The table lists the minimum optical phonon frequency and density of 11 crystals that contain calcium. All values were calculated with PET-OMat-S in UPET 0.3.1.

| crystal | min. optical phonon at Γ (cm⁻¹) | density (g/cm³) |
|---|---|---|
| SrCaMg2H8 (P-3m1) | -424.8 | 1.53 |
| Ca2VBiO6 (I4/m) | -174.0 | 5.38 |
| SrCaTiFeO6 (F-43m) | -149.8 | 4.57 |
| SrCaTaAlO6 (F-43m) | -138.0 | 6.03 |
| Ca2TiMoO6 (I4/m) | -130.8 | 4.42 |
| CaAlCuAs2 (Pmmm) | -116.1 | 3.57 |
| CaMn3Te4 (P-3m1) | 50.3 | 5.75 |
| CaFeCoBi2 (I-4m2) | 55.9 | 8.27 |
| CaAl2InAs (P3m1) | 56.4 | 3.85 |
| CaZn3Ga (I4mm) | 60.0 | 5.22 |
| CaCdO2 (P-3m1) | 84.6 | 4.68 |

Of all entries, CaFeCoBi2 had the highest density, at 8.27 g/cm³, and SrCaMg2H8 the lowest, at 1.53 g/cm³. The table showed no evident trend linking the minimum optical phonon frequency to the density. CaFeCoBi2 and CaAl2InAs had nearly the same minimum optical phonon frequency (55.9 cm⁻¹ and 56.4 cm⁻¹) but clearly different densities (8.27 g/cm³ and 3.85 g/cm³).

Negative values in the phonon table marked imaginary frequencies. A structure with one of these was not stable as given.